**Table of band gaps for crystals of space group I-4m2**

This table lists the band gaps of 19 crystals of space group I-4m2, as calculated with PW91 in SIESTA 5.4.2. The crystal structures had been relaxed with PBEsol before these calculations. Mean atomic masses in the table follow from the formulas and are not results of the calculations.

```
crystal,mean atomic mass (u),band gap (eV)
Ga5SbAs2P2,68.2,0.554
LuNbSi2O8,37.7,2.773
LuTaSi2O8,45.0,3.479
GeSb2Se4,90.3,0.000
In5SbAs2P2,90.8,0.000
Al5SbAs2P2,46.8,0.956
Si3GeSn2,65.7,0.321
SiGe,50.4,0.535
BaCoNiAs2,81.0,0.000
AlIn2P3,58.3,1.521
KLiMnS2,33.0,0.469
BaCoPdAs2,90.5,0.000
VMnC,39.3,0.000
KMnAuS2,71.0,0.493
LaTaSi2O8,42.0,3.030
BaFeCoAs2,80.4,0.000
B5SbAs2P2,38.8,0.401
In3SbAs2,102.7,0.000
BaCoPtAs2,108.2,0.000
```

Crystals with a higher mean atomic mass mostly have a smaller band gap. Compared with VMnC, KMnAuS2 has the higher mean atomic mass (71.0 u against 39.3 u), yet its band gap, at 0.493 eV against 0.000 eV, is larger. AlIn2P3 and B5SbAs2P2 also run against the trend. With 58.3 u against 38.8 u, AlIn2P3 has the higher mean atomic mass, but its band gap of 1.521 eV is larger than the 0.401 eV found for B5SbAs2P2. Of the crystals in the table, 3 contain oxygen. Their mean band gap is 3.094 eV, while the remaining ones average 0.328 eV. Calculations of this kind do not show whether all of these crystals can be made, and some of them exist only on paper.